The table below lists the maximum shift of a host atom, outward shift of the neighbours and gap between filled and empty levels of 9 point defects in crystals that contain selenium. I calculated all values with PBEsol in VASP.

```
crystal	crystal structure	defect	max. shift of a host atom (Å)	mean outward shift of neighbours (Å)	gap between filled and empty levels (eV)
Cd3TeSeS	P3m1	Te-on-S antisite, −1.5% biaxial strain in the (0001) plane, cell of 24 atoms	0.346	0.2	0.041
Bi4Te5Se	–	Te vacancy (site 1 of 3), sheet, cell of 19 atoms	0.350	-0.1	0.552
Pb2TeSe	P4mm	Pb vacancy (next to 2 Se and 4 Te), cell of 31 atoms	0.191	0.0	0.000
CdSe	wurtzite	Se vacancy, cell of 35 atoms	0.748	-0.3	1.146
Mg3ZnSe4	R-3m	Mg vacancy (site 1 of 2), cell of 31 atoms	0.077	0.0	0.000
Sb4Se5S	–	Se vacancy (site 1 of 3), sheet, cell of 19 atoms	0.313	-0.2	0.000
GeSnTeSe	R3m	Sn vacancy, cell of 27 atoms	0.174	0.1	0.000
ZnCdSe2	P3m1	Cd vacancy (site 1 of 2), cell of 31 atoms	0.279	-0.3	0.000
Sn2PbSe2S	P-3m1	Sn vacancy, cell of 23 atoms	0.279	0.1	0.000
```

The maximum shift of a host atom is largest for the Se vacancy in CdSe, with 0.748 Å, and smallest for the Mg vacancy in Mg3ZnSe4, with 0.077 Å. In most cases, the crystal with the larger maximum shift of a host atom also has the larger gap between filled and empty levels. Nearly the same maximum shift of a host atom does not mean the same gap between filled and empty levels here: the Te-on-S antisite in Cd3TeSeS has 0.346 Å and 0.041 eV, the Te vacancy in Bi4Te5Se has 0.350 Å and 0.552 eV. I average the maximum shift of a host atom separately: 0.458 Å for the 3 crystals that contain cadmium, and 0.231 Å for the rest.